For 12 crystals of space group P6/mmm that contain phosphorus, we calculated the density and volume per atom with PBE as implemented in VASP 6.6.1. The mean atomic mass follows from the formula alone and does not come from the calculations.

```
crystal  density (g/cm³)  volume per atom (Å³)  mean atomic mass (u)
Si4P               2.102                  22.6                  28.7
Sc3BP2             2.631                  21.8                  34.6
BP4                2.823                  15.8                  26.9
ScB2P3             3.523                  12.5                  26.6
GeB4P              4.032                  10.1                  24.5
ScSb2P3            4.873                  21.7                  63.6
Ga2P               5.203                  18.1                  56.8
LaPSe4             5.494                  24.5                  81.0
HfBeP2             6.299                  16.4                  62.4
In3PN2             6.477                  17.2                  67.2
HfCuP2             6.621                  19.1                  76.0
Ho3RuP             7.271                  28.6                 125.4
```

Of all crystals listed, Ho3RuP has the largest volume per atom (28.6 Å³), while GeB4P has the smallest volume per atom (10.1 Å³). Crystals with a larger volume per atom tend to have a higher mean atomic mass as well.

A departure from this pattern appears for Si4P and In3PN2. The volume per atom is larger for Si4P (22.6 Å³) than for In3PN2 (17.2 Å³), yet the mean atomic mass is lower for Si4P (28.7 u) than for In3PN2 (67.2 u). The mean volume per atom is 15.1 Å³ among the 4 crystals that contain boron and 21.0 Å³ among the others.